Using PBE in the unnamed code, the minimum direct gap and elastic constant C33 were calculated for 15 crystals of space group R3m, and the results are tabulated below.

| crystal | minimum direct gap (eV) | C33 (GPa) |
|---|---|---|
| Ti2AlNi2P | 0.372 | 264.4 |
| Al4P3N | 0.412 | 206.4 |
| ZnBe3Se3S | 2.643 | 151.1 |
| Al4GaAs4P | 1.257 | 139.7 |
| MgBe3Te2S2 | 1.765 | 129.9 |
| Zn3Be2Te3Se2 | 0.821 | 111.5 |
| RbLuSO | 2.071 | 110.0 |
| Al4In4Sb3AsP4 | 0.213 | 109.0 |
| TiZnSeC | 0.976 | 93.4 |
| Hf4SeS7 | 0.555 | 91.9 |
| Mg3ZnSe3S | 2.181 | 85.3 |
| Zn3Cd2Te3Se2 | 0.192 | 80.2 |
| ZnPbSeS | 1.464 | 75.6 |
| SnSeS | 0.711 | 70.4 |
| Cd2TeSe | 0.170 | 66.0 |

The elastic constant C33 of Ti2AlNi2P is the highest in the table, at 264.4 GPa, and that of Cd2TeSe the lowest, at 66.0 GPa. In this table the elastic constant C33 and the minimum direct gap show no clear relation. The 4 crystals that contain phosphorus have a mean elastic constant C33 of 179.9 GPa, against 96.8 GPa for the others.